In VASP, we ran PBEsol calculations on 10 films with (11-20) faces. The table holds the resulting density of states near the Fermi level, net spin moment per atom and work function.

| crystal | crystal structure | film | DOS within 0.2 eV of the Fermi level (states/eV per atom) | net moment per atom (μB) | work function (eV) |
|---|---|---|---|---|---|
| Na2MnN2(11-20) | P-3m1 | 8.9 Å | 0.24 | 0.324 | 2.053 |
| GdZnSi(11-20) | P-6m2 | 4.1 Å | 0.99 | 2.455 | 3.896 |
| Al2Co(11-20) | CdI2 type | 5.5 Å | 0.89 | 0.259 | 4.276 |
| ZnCrTe2(11-20) | R-3m | 7.9 Å | 0.43 | 0.971 | 4.280 |
| CrSb(11-20) | NiAs type | 5.9 Å | 0.60 | 1.504 | 4.467 |
| Fe2Ni2AsP(11-20) | R-3m | 5.6 Å | 0.96 | 0.480 | 4.559 |
| FeNiPt(11-20) | P3m1 | 6.6 Å | 0.97 | 1.321 | 4.748 |
| Ni6Pt(11-20) | R-3m | 3.8 Å | 1.77 | 0.708 | 4.782 |
| CoNiPt(11-20) | P3m1 | 5.2 Å | 1.27 | 0.983 | 4.863 |
| Co3Pd2Pt(11-20) | – | 8 Å, Pt at the surface | 1.30 | 1.135 | 5.090 |

The work function ranges from 2.053 eV for Na2MnN2(11-20) to 5.090 eV for Co3Pd2Pt(11-20). On the whole, the work function rises with the density of states near the Fermi level: where the density of states near the Fermi level is higher, the work function is mostly larger too. GdZnSi(11-20) and CrSb(11-20) go against this tendency. The density of states near the Fermi level is 0.99 states/eV per atom for GdZnSi(11-20) and 0.60 states/eV per atom for CrSb(11-20), so it is higher for GdZnSi(11-20), but the work function of GdZnSi(11-20) is smaller: 3.896 eV compared with 4.467 eV.